Calculations with r2SCAN in the unnamed plane-wave code were carried out for 6 films that contain mercury, and the resulting band gap, mean nearest-neighbour distance and electron affinity are collected in the table.

<table>
<tr><th>crystal</th><th>crystal structure</th><th>film</th><th>band gap (eV)</th><th>mean nearest-neighbour distance (Å)</th><th>electron affinity (eV)</th></tr>
<tr><td>HgTe(110)</td><td>zinc blende</td><td>4.6 Å</td><td>1.6</td><td>2.7615</td><td>3.652</td></tr>
<tr><td>Cd4HgTe4Se(100)</td><td>Imm2</td><td>9.1 Å</td><td>1.6</td><td>2.7223</td><td>3.973</td></tr>
<tr><td>Mg2Hg2SeS3(11-20)</td><td>R3m</td><td>8.4 Å</td><td>2.0</td><td>2.4430</td><td>4.258</td></tr>
<tr><td>Hg5Te2S3(11-20)</td><td>R3m</td><td>8.8 Å</td><td>1.1</td><td>2.5373</td><td>4.313</td></tr>
<tr><td>MgCdHg3S5(100)</td><td>Imm2</td><td>6.2 Å</td><td>1.2</td><td>2.4756</td><td>4.471</td></tr>
<tr><td>CdHg2Se2S(100)</td><td>Cmc2_1</td><td>12.8 Å</td><td>1.1</td><td>2.5801</td><td>4.783</td></tr>
</table>

The smallest electron affinity is obtained for HgTe(110) (3.652 eV) and the largest electron affinity for CdHg2Se2S(100) (4.783 eV). Where a crystal has a larger electron affinity than another, its band gap is in most cases smaller.

A counterexample is given by Mg2Hg2SeS3(11-20) and HgTe(110). Although Mg2Hg2SeS3(11-20) has the larger electron affinity (4.258 eV against 3.652 eV), a larger band gap is obtained for it (2.0 eV against 1.6 eV). A mean electron affinity of 3.979 eV is obtained for the 3 crystals that contain tellurium, compared with 4.504 eV for the others.